# Calculated minimum optical phonon frequency, elastic constant C11 and effective hole mass for crystals that contain aluminium

In this exercise we look at 9 crystals that contain aluminium. Their minimum optical phonon frequency, elastic constant C11 and effective hole mass were calculated with LDA, using CP2K, and are listed in the table.

```
crystal,min. optical phonon at Γ (cm⁻¹),C11 (GPa),hole mass (mₑ)
Al2InSbP2 (I-4m2),69.8,129.12,0.21
GaAlN2 (P-4m2),253.8,397.64,0.53
Al2InSb3 (P3m1),36.6,95.58,0.13
AlInS3 (R32),87.9,157.90,0.63
Al2GaP3 (P3m1),81.0,167.77,0.28
Al2InAsP2 (P3m1),56.0,137.16,0.22
AlP (wurtzite),103.5,158.83,0.44
AlBSbAs (R3m),79.0,170.93,0.23
Al3SbAsP (P3m1),55.6,130.18,0.25
```

A higher elastic constant C11 mostly goes with a higher minimum optical phonon frequency in this table. The tendency does not hold for AlBSbAs and AlInS3: AlBSbAs has the higher elastic constant C11, 170.93 GPa against 157.90 GPa, but a lower minimum optical phonon frequency, 79.0 cm⁻¹ against 87.9 cm⁻¹. GaAlN2 has the highest elastic constant C11 in the table, 397.64 GPa, and Al2InSb3 the lowest, 95.58 GPa. Not all of these crystals are necessarily possible to make, and some exist only on paper. Calculations like these cannot settle that question.